### Computed lattice parameter a and lattice parameter b for a set of crystals of space group C222 that contain nickel

The lattice parameter a and lattice parameter b given here for 13 crystals of space group C222 that contain nickel were obtained by calculation, with PBEsol as the method and GPAW 26.7.0 as the code.

```
crystal       a (Å)   b (Å)
Ga4CdNiBi4   6.5119  11.653
NiAgSn8      6.4005  11.426
NiAuSn8      6.3943  11.411
CoNiSn8      6.2229  11.352
Hf2CoNi3Si4  5.2416   9.650
Ti3Al4Ni2    4.6706   8.546
Al8NiAgIr2   5.1921   8.470
Al8NiCuIr2   5.0364   8.435
Ta3Al4Ni2    4.8653   8.387
Al8NiRhIr2   5.3562   8.334
Al8CoNiIr2   5.1923   8.307
Al4Ni2Mo3    4.6879   8.056
Al4Ni2W3     4.7172   8.053
```

Among all entries, Ga4CdNiBi4 shows the largest lattice parameter a and Ti3Al4Ni2 the smallest lattice parameter a, with values of 6.5119 Å and 4.6706 Å respectively. As a broad tendency, the crystals with a larger lattice parameter b are also the ones with a larger lattice parameter a, though not in every case. One exception is Ti3Al4Ni2 compared with Al8CoNiIr2. Although the lattice parameter b of Ti3Al4Ni2 is larger, at 8.546 Å against 8.307 Å, its lattice parameter a of 4.6706 Å is smaller than the 5.1923 Å of Al8CoNiIr2. The 3 crystals that contain tin have a mean lattice parameter a of 6.3392 Å, while the remaining crystals average 5.1471 Å.